Crystals of three elements, minimum direct gap and volume per atom

This entry collects 11 crystals of three elements. For each one I list the minimum direct gap and volume per atom, calculated in the unnamed code at the r2SCAN+rVV10 level.

```
crystal,structure,minimum direct gap (eV),volume per atom (Å³)
Mg2Cd3Te5,R3m,1.61,34.120
SiPbAs2,R3m,0.48,28.978
ZnPbSe2,P6_3mc,1.58,26.809
Ca4P2O,I4/mmm,1.82,21.415
ZrPtS4,C2/m,1.00,21.072
WSeS,P3m1,0.95,19.352
ScIn3N4,P3m1,0.87,15.149
InOF,Fddd,2.16,12.507
LuTaO4,Pc,4.18,11.975
HfZnN2,P3m1,2.96,11.956
Mg2ZnO3,Immm,4.43,9.367
```

Mg2ZnO3 has the largest minimum direct gap in the table (4.43 eV), and SiPbAs2 has the smallest minimum direct gap (0.48 eV). Crystals with a larger minimum direct gap mostly have a smaller volume per atom, though not in every case. I note Mg2Cd3Te5 as an exception. Against ScIn3N4, it has the larger minimum direct gap (1.61 eV against 0.87 eV), while its volume per atom is larger (34.120 Å³ against 15.149 Å³). I split the table: the 4 crystals that contain oxygen average 3.15 eV in minimum direct gap, the remaining ones 1.35 eV.